Calculated with PBE in the unnamed code, the volume per atom and bulk modulus of 10 crystals that contain silicon are collected in the table below. Expect slightly larger volumes than measured from PBE, and correspondingly slightly low densities.

```
crystal     structure  volume per atom (Å³)  bulk modulus (GPa)
Si5Sn2Pb           Cm                  26.3                  57
Si4GeSn3        Pm-3m                  21.6                  70
Si6Ge2SnC3         Cm                  16.9                 101
Si2GeC          P-4m2                  15.3                 115
Co4SiGe3           R3                  12.1                 168
PtSi             Pnma                  15.4                 173
Si4PbC5           R3m                  12.0                 177
ZrPtSi           Pnma                  16.6                 184
Pt8Si3Ge       P4/mmm                  16.1                 198
Si3N4          P6_3/m                  10.6                 234
```

Volume per atom and bulk modulus tend to move in opposite directions here, with some exceptions. One exception: ZrPtSi has the larger volume per atom (16.6 Å³ against 15.3 Å³ for Si2GeC), yet its bulk modulus (184 GPa) is higher than that of Si2GeC (115 GPa). Another departure from the trend involves Pt8Si3Ge and Co4SiGe3. Although the volume per atom of Pt8Si3Ge is larger (16.1 Å³ versus 12.1 Å³), its bulk modulus of 198 GPa is higher than the value of 168 GPa for Co4SiGe3. Mean bulk modulus: 76 GPa for the 3 crystals that contain tin, 178 GPa for all others.